Shown below are 14 crystals that contain aluminium with their mean nearest-neighbour distance, formation energy, effective electron mass and density. All values were calculated with PBE using VASP 6.6.1.

```
crystal        structure  mean nearest-neighbour distance (Å)  formation energy (eV/atom)  electron mass (mₑ)  density (g/cm³)
AlF3                R-3c                                1.822                       -3.54                0.54            3.004
Lu2AlGaO6           C2/m                                1.988                       -2.95                0.37            8.054
RbKAl2Ge2O8           P3                                1.943                       -2.27                0.45            3.283
Al3In3WO12            R3                                1.932                       -2.15                0.34            6.175
Mg3Al2S6            Pnnm                                2.321                       -1.26                0.26            2.322
Al5InN6               R3                                1.923                       -1.12                0.27            4.044
YAl3Ga2N6           P3m1                                1.951                       -0.99                0.24            4.476
ScAl2Ga3N6          P3m1                                1.949                       -0.93                0.23            4.578
Al2GaBN4            Fmm2                                1.753                       -0.92                0.41            4.103
Al5GaAs5P             Pm                                2.450                       -0.48                0.33            3.655
AlGa3As3P             Cm                                2.437                       -0.40                0.05            4.450
Al3Ga2SbAs2P2         Cm                                2.442                       -0.39                0.11            3.894
AlGaIn4P6             Cm                                2.489                       -0.31                0.08            4.199
Al2GaBAs4             Pm                                2.295                       -0.20                0.17            4.292
```

The mean nearest-neighbour distance ranges from 1.753 Å for Al2GaBN4 to 2.489 Å for AlGaIn4P6. There is a tendency for the effective electron mass to be smaller where the mean nearest-neighbour distance is larger. Al5GaAs5P and ScAl2Ga3N6 go against this tendency. The mean nearest-neighbour distance of Al5GaAs5P is larger (2.450 Å against 1.949 Å), while its effective electron mass is larger: 0.33 mₑ against 0.23 mₑ. Al5GaAs5P and AlGa3As3P have nearly the same mean nearest-neighbour distance (2.450 Å and 2.437 Å) but clearly different values of the effective electron mass: 0.33 mₑ and 0.05 mₑ. Some of the crystals considered here exist only on paper, and calculations like these do not show whether all of them can be made.